For 7 crystals that contain silver, the heat capacity at 300 K, density and elastic constant C11 given here come from PET-OMAD-S calculations run in UPET 0.3.1.

| crystal | isobaric heat capacity at 300 K (J/(K·mol of atoms)) | density (g/cm³) | C11 (GPa) |
|---|---|---|---|
| TiAlAgIr (F-43m) | 23.7 | 10.4 | 199 |
| TiAg (P4/nmm) | 24.1 | 7.8 | 188 |
| HfAg (P4/nmm) | 24.6 | 12.6 | 161 |
| ZrAg (P4/nmm) | 24.4 | 8.5 | 138 |
| MgScAg2 (Heusler) | 24.5 | 6.4 | 96 |
| MgAlAg2 (Heusler) | 24.7 | 6.7 | 95 |
| MgCdAg2 (Heusler) | 25.2 | 8.2 | 85 |

As a rule, though not strictly, the heat capacity at 300 K falls as the elastic constant C11 rises in this table. The tendency does not hold for HfAg and ZrAg. With a higher elastic constant C11 (161 GPa against 138 GPa), HfAg still has a higher heat capacity at 300 K (24.6 J/(K·mol of atoms) against 24.4 J/(K·mol of atoms)). The heat capacity at 300 K of MgCdAg2, 25.2 J/(K·mol of atoms), is the highest heat capacity at 300 K listed, while that of TiAlAgIr, 23.7 J/(K·mol of atoms), is the lowest heat capacity at 300 K.